Overview of density and bulk modulus for crystals of space group I-4

I've put the density and bulk modulus of 12 crystals of space group I-4 into the table below. The figures come from PBEsol calculations run in VASP.

```
crystal	density (g/cm³)	bulk modulus (GPa)
BaSrHfTiO6	6.947	172.8
BaSrW2O8	6.389	66.6
Ga4InN5	6.367	175.3
MgCd2HgTe4	5.845	40.1
Cd5Te4Se	5.807	43.5
NaGa2AgTe4	5.115	36.6
ZnAlInSe4	4.979	38.8
Al2CdSe4	4.522	36.6
GeCO4	3.731	60.8
GaPO4	3.025	23.6
ScSbO4	2.429	8.2
ScAsO4	2.243	10.2
```

If you compare two crystals, the one with the higher density usually has the higher bulk modulus as well. The trend breaks down for NaGa2AgTe4 and GeCO4. Although NaGa2AgTe4 has the higher density of the two (5.115 g/cm³ and 3.731 g/cm³), its bulk modulus is lower than that of GeCO4 (36.6 GPa and 60.8 GPa). The density hardly differs between BaSrW2O8 (6.389 g/cm³) and Ga4InN5 (6.367 g/cm³), whereas the bulk modulus does: 66.6 GPa for BaSrW2O8, 175.3 GPa for Ga4InN5. Of all the crystals here, BaSrHfTiO6 has the highest density (6.947 g/cm³) and ScAsO4 the lowest (2.243 g/cm³).